# Table of densities of states near the Fermi level for crystals that contain germanium

I used GPAW with PBEsol+SOC to calculate the densities of states near the Fermi level of 11 crystals that contain germanium. The table collects the results. The crystal structures come from an earlier relaxation with PBE. No calculation was needed for the mean atomic mass, since the formula fixes it.

\begin{tabular}{lrr}
\hline
crystal & mean atomic mass (u) & DOS within 0.2 eV of the Fermi level (states/eV per atom) \\
\hline
Pd2Pt2Si3Ge (Pm) & 95 & 0.282 \\
NiPt3Si3Ge (Pm) & 100 & 0.312 \\
GeSn (Cm) & 96 & 0.434 \\
PdGe (Pmma) & 90 & 0.361 \\
Ir6Si2Ge (P-62m) & 142 & 0.829 \\
Ta3Ge5 (Pmmm) & 113 & 0.492 \\
GeSn (P2/c) & 96 & 0.467 \\
MoSiGe (I4mm) & 66 & 0.141 \\
NiGe (Pnma) & 66 & 0.300 \\
Pd2Ir2Si3Ge (Pm) & 94 & 0.193 \\
GeC (Pm) & 42 & 0.230 \\
\hline
\end{tabular}

- Of the crystals listed, Ir6Si2Ge has the highest density of states near the Fermi level (0.829 states/eV per atom) and MoSiGe the lowest density of states near the Fermi level (0.141 states/eV per atom).
- Where the mean atomic mass is higher, the density of states near the Fermi level tends to be higher too.
- One deviation concerns Pd2Ir2Si3Ge and NiGe: with 94 u against 66 u, Pd2Ir2Si3Ge has the higher mean atomic mass, yet its density of states near the Fermi level, 0.193 states/eV per atom, is lower than the 0.300 states/eV per atom of NiGe.
- The tendency likewise fails for Pd2Pt2Si3Ge and PdGe. With 95 u, Pd2Pt2Si3Ge has the higher mean atomic mass of the two (PdGe: 90 u), and still its density of states near the Fermi level of 0.282 states/eV per atom is lower than the 0.361 states/eV per atom of PdGe.